# Values of band gap, refractive index and mean nearest-neighbour distance obtained for crystals of three elements

Calculations with PBEsol in the unnamed plane-wave code gave the band gap, refractive index and mean nearest-neighbour distance of 6 crystals of three elements, which are collected in the table below.

```
crystal,band gap (eV),long-wavelength refractive index,mean nearest-neighbour distance (Å)
Ba3SrTe4 (Pm-3m),1.48,2.5,3.4344
Mg4Se3S (P-6m2),2.17,2.2,2.5722
ScInN2 (R3m),1.28,2.7,2.1019
CsSnBr3 (Pnma),2.25,2.1,3.0256
ScInF6 (R-3),5.96,1.5,2.0173
AuBS2 (I-42d),1.48,3.3,2.0748
```

The band gap ranged from 1.28 eV for ScInN2 to 5.96 eV for ScInF6. The band gap and the refractive index generally moved in opposite directions: a larger band gap mostly went with a lower refractive index. Compared with ScInN2, AuBS2 had a larger band gap, 1.48 eV against 1.28 eV, and yet a higher refractive index, 3.3 against 2.7, contrary to the tendency. Band gaps calculated with PBEsol are usually smaller than measured ones.